**Calculated lattice parameter a and formation energy of crystals of space group I4/m that contain molybdenum**

Below are 6 crystals of space group I4/m that contain molybdenum with their lattice parameter a and formation energy, each calculated in VASP 6.6.1 using r2SCAN.

| crystal | a (Å) | formation energy (eV/atom) |
|---|---|---|
| Sr2ZnMoO6 | 5.57 | −2.635 |
| Pd4Mo | 6.21 | −0.086 |
| Au4Mo | 6.43 | 0.299 |
| Ag4Mo | 6.54 | 0.478 |
| Ca2ZnMoO6 | 5.44 | −2.590 |
| Cu4Mo | 5.66 | 0.329 |

Across the table, formation energies and lattice parameters a mostly rise together. Exceptions exist, among them Ca2ZnMoO6 and Sr2ZnMoO6. The formation energy of Ca2ZnMoO6 is higher (−2.590 eV/atom versus −2.635 eV/atom), while its lattice parameter a is smaller (5.44 Å versus 5.57 Å). At the top in lattice parameter a stands Ag4Mo with 6.54 Å, at the bottom Ca2ZnMoO6 with 5.44 Å.